### Results for crystals that contain arsenic: band gap, volume per atom and density

Listed here are band gap, volume per atom and density for 10 crystals that contain arsenic. The values were obtained from calculations with r2SCAN in the unnamed code. The mean atomic mass is derived from the chemical formula rather than from the calculations.

| crystal | structure | band gap (eV) | volume per atom (Å³) | density (g/cm³) | mean atomic mass (u) |
|---|---|---|---|---|---|
| AlAs | zinc blende | 1.815 | 22.88 | 3.70 | 51.0 |
| Li3As | Fm-3m | 1.629 | 14.25 | 2.79 | 23.9 |
| Zn2Si2Sb3As | C2 | 0.778 | 25.86 | 5.03 | 78.4 |
| AlBAs2 | P3m1 | 0.330 | 18.16 | 4.29 | 46.9 |
| Ga2SbAs | Cm | 0.148 | 25.73 | 5.42 | 84.0 |
| Ga2In2Sb3As | R3m | 0.000 | 30.51 | 5.51 | 101.2 |
| AlAs | rock salt | 0.000 | 18.18 | 4.65 | 51.0 |
| In4Bi3As | P-43m | 0.000 | 35.83 | 6.73 | 145.1 |
| ScAs | rock salt | 0.000 | 20.51 | 4.85 | 59.9 |
| GaIn5As6 | P3m1 | 0.000 | 27.57 | 5.49 | 91.1 |

In general, the band gap is smaller where the density is higher. Not all crystals follow this pattern. For Ga2SbAs, the density is 5.42 g/cm³ and thus higher than the 4.65 g/cm³ of AlAs (rock salt), while the band gap of Ga2SbAs (0.148 eV) is larger than that of AlAs (rock salt) (0.000 eV). The mean band gap is 0.000 eV for the 3 crystals that contain indium and 0.671 eV for all others.